Listed here are 15 crystals of three elements together with their effective hole mass and formation energy, which were obtained from PBE calculations in VASP.

```json
[
  {"crystal": "Al5BiSb4 (R3m)", "hole mass (mₑ)": 0.119, "formation energy (eV/atom)": -0.1148},
  {"crystal": "Zn4TeSe3 (Cm)", "hole mass (mₑ)": 0.206, "formation energy (eV/atom)": -0.6303},
  {"crystal": "Ta3Al3N8 (R-3m)", "hole mass (mₑ)": 0.666, "formation energy (eV/atom)": -1.0289},
  {"crystal": "Zn5BeO6 (P31m)", "hole mass (mₑ)": 0.674, "formation energy (eV/atom)": -1.6282},
  {"crystal": "MgPbS2 (P3m1)", "hole mass (mₑ)": 0.690, "formation energy (eV/atom)": -0.8470},
  {"crystal": "In2HgS4 (spinel)", "hole mass (mₑ)": 0.865, "formation energy (eV/atom)": -0.4506},
  {"crystal": "LiCuCl2 (P4/mmm)", "hole mass (mₑ)": 0.901, "formation energy (eV/atom)": -1.0399},
  {"crystal": "Na3LiBr4 (Pm-3m)", "hole mass (mₑ)": 1.014, "formation energy (eV/atom)": -1.6205},
  {"crystal": "K2PbBr6 (P4/mnc)", "hole mass (mₑ)": 1.434, "formation energy (eV/atom)": -1.1440},
  {"crystal": "K5NaSe3 (P-62m)", "hole mass (mₑ)": 1.580, "formation energy (eV/atom)": -0.9346},
  {"crystal": "Ca4HfO6 (R-3c)", "hole mass (mₑ)": 1.832, "formation energy (eV/atom)": -3.0525},
  {"crystal": "NaInBr4 (R-3m)", "hole mass (mₑ)": 2.209, "formation energy (eV/atom)": -0.9626},
  {"crystal": "CaPbF4 (P4/mmm)", "hole mass (mₑ)": 2.463, "formation energy (eV/atom)": -3.1436},
  {"crystal": "Ge2CO6 (C2)", "hole mass (mₑ)": 3.485, "formation energy (eV/atom)": -1.3626},
  {"crystal": "YTaO4 (P2_1/c)", "hole mass (mₑ)": 3.522, "formation energy (eV/atom)": -3.2259}
]
```

Moving to entries with a larger effective hole mass, one usually finds that the formation energy is lower. One deviation concerns K5NaSe3 and Zn5BeO6, where the effective hole mass is larger for K5NaSe3 (1.580 mₑ, compared with 0.674 mₑ for Zn5BeO6) but the formation energy of K5NaSe3 (-0.9346 eV/atom) is higher than that of Zn5BeO6 (-1.6282 eV/atom). Close agreement in effective hole mass between Ge2CO6 (3.485 mₑ) and YTaO4 (3.522 mₑ) is not matched by their formation energy, which is -1.3626 eV/atom and -3.2259 eV/atom. On average, crystals that contain oxygen (4 of them) show an effective hole mass of 2.378 mₑ, and the others one of 1.104 mₑ.